For 7 crystals of space group I4/mmm, the degree of spin polarisation near the Fermi level, density of states near the Fermi level and net spin moment per atom were calculated with PBEsol using Quantum ESPRESSO, and the results are collected in the following table.

```
crystal   degree of spin polarisation (%)  DOS within 0.2 eV of the Fermi level (states/eV per atom)  net moment per atom (μB)
Fe3Co2                               54.8                                                      0.646                      2.30
Mn3Ga                                50.4                                                      0.836                      0.41
Co8Pt                                69.4                                                      1.026                      1.53
CaCo2P2                              28.3                                                      0.586                      0.22
Ni2Cu                                72.1                                                      1.396                      0.33
Mn4Pt5                               13.6                                                      0.802                      1.80
Mn3Zn2O5                             19.4                                                      0.287                      1.41
```

Where the density of states near the Fermi level is higher, the degree of spin polarisation near the Fermi level is mostly higher too. Compared with CaCo2P2, Mn4Pt5 has the higher density of states near the Fermi level (0.802 states/eV per atom against 0.586 states/eV per atom). Even so, its degree of spin polarisation near the Fermi level is lower: 13.6 % against 28.3 %.